Density and volume per atom of crystals of space group R-3m that contain tellurium

Calculated density and volume per atom of 8 crystals of space group R-3m that contain tellurium. Method PBEsol, program unnamed. The mean atomic mass is not a calculated result. It follows from the formula.

| crystal | mean atomic mass (u) | density (g/cm³) | volume per atom (Å³) |
|---|---|---|---|
| Te | 127.60 | 6.77 | 31.29 |
| Zr2TeS | 85.53 | 6.87 | 20.66 |
| TiAgTe2 | 102.73 | 7.44 | 22.93 |
| Bi2Te3 | 160.15 | 7.92 | 33.59 |
| TlBiTe2 | 167.14 | 8.22 | 33.75 |
| CoCuTe2 | 94.42 | 8.50 | 18.45 |
| BiTe | 168.29 | 8.77 | 31.86 |
| PtTe | 161.34 | 11.91 | 22.50 |

- Mostly, a crystal with a larger volume per atom also has a higher mean atomic mass.
- Te and PtTe go against this. Te has the larger volume per atom (31.29 Å³ against 22.50 Å³) but a lower mean atomic mass (127.60 u against 161.34 u).
- 3 crystals contain bismuth. Their mean volume per atom is 33.07 Å³, that of the others 23.17 Å³.
- Of all entries, TlBiTe2 has the largest volume per atom and CoCuTe2 the smallest volume per atom, with 33.75 Å³ and 18.45 Å³.
- Similar volume per atom, different mean atomic mass: TiAgTe2 has 22.93 Å³ and 102.73 u, PtTe has 22.50 Å³ and 161.34 u.